### Results for crystals that contain platinum: mean nearest-neighbour distance and density of states near the Fermi level

Calculated with PBEsol in Quantum ESPRESSO, the mean nearest-neighbour distance and density of states near the Fermi level of 10 crystals that contain platinum are collected in the table below.

| crystal | mean nearest-neighbour distance (Å) | DOS within 0.2 eV of the Fermi level (states/eV per atom) |
|---|---|---|
| SrPt6B2 (P6/mmm) | 2.2391 | 0.3 |
| CoPt2Si6 (P-3m1) | 2.3587 | 0.2 |
| PdPtGe2 (Pmn2_1) | 2.4829 | 0.3 |
| Fe3Ni4Pt (R-3m) | 2.5221 | 1.0 |
| MnPtAs (half-Heusler) | 2.5654 | 0.3 |
| Fe2CoPt2Ir3 (Pmm2) | 2.6119 | 1.0 |
| PtRu5 (P-6m2) | 2.6128 | 0.9 |
| Fe2PdPt (Pmmm) | 2.6474 | 0.6 |
| Pt5Ir4 (I4/mmm) | 2.7200 | 1.4 |
| Ti2AuPt (P4/mmm) | 2.7640 | 1.2 |

The mean nearest-neighbour distance ranges from 2.2391 Å for SrPt6B2 to 2.7640 Å for Ti2AuPt. Where the density of states near the Fermi level is higher, the mean nearest-neighbour distance is usually larger too. Fe3Ni4Pt and Fe2PdPt run against this tendency: Fe3Ni4Pt has the higher density of states near the Fermi level (1.0 states/eV per atom against 0.6 states/eV per atom), yet its mean nearest-neighbour distance is smaller, 2.5221 Å against 2.6474 Å.